**Calculated mean nearest-neighbour distance, formation energy and density for crystals that contain tungsten**

We calculated the mean nearest-neighbour distance, formation energy and density of 11 crystals that contain tungsten with PET-OMat-S+D3(BJ), using UPET 0.3.1. The results are collected in the table.

| crystal | structure | mean nearest-neighbour distance (Å) | formation energy (eV/atom) | density (g/cm³) |
|---|---|---|---|---|
| W2MoTe3Se3 | Cm | 2.60 | -0.35 | 9.09 |
| W2Se3S | P2/m | 2.47 | -0.65 | 9.09 |
| W3MoTe2Se5S | Pm | 2.53 | -0.50 | 8.81 |
| WSeS | P3m1 | 2.47 | -0.75 | 8.70 |
| W2Mo2Te3Se5 | P3m1 | 2.58 | -0.43 | 8.61 |
| W2SeS3 | Pmn2_1 | 2.43 | -0.85 | 8.25 |
| W2SeS3 | P2_1/m | 2.43 | -0.85 | 8.23 |
| W2MoSe2S4 | Cm | 2.43 | -0.85 | 7.55 |
| WMoS4 | Cm | 2.40 | -0.98 | 6.43 |
| WMoS4 | Pmma | 2.40 | -0.98 | 6.43 |
| WMo3Se2S6 | P-6m2 | 2.43 | -0.89 | 6.30 |

The mean formation energy was -0.43 eV/atom among the 3 crystals that contain tellurium and -0.85 eV/atom among the rest. In most cases, the crystals with the higher formation energy also showed the larger mean nearest-neighbour distance.

Calculations of this kind do not show whether all of these crystals can be made, and some of them exist only on paper.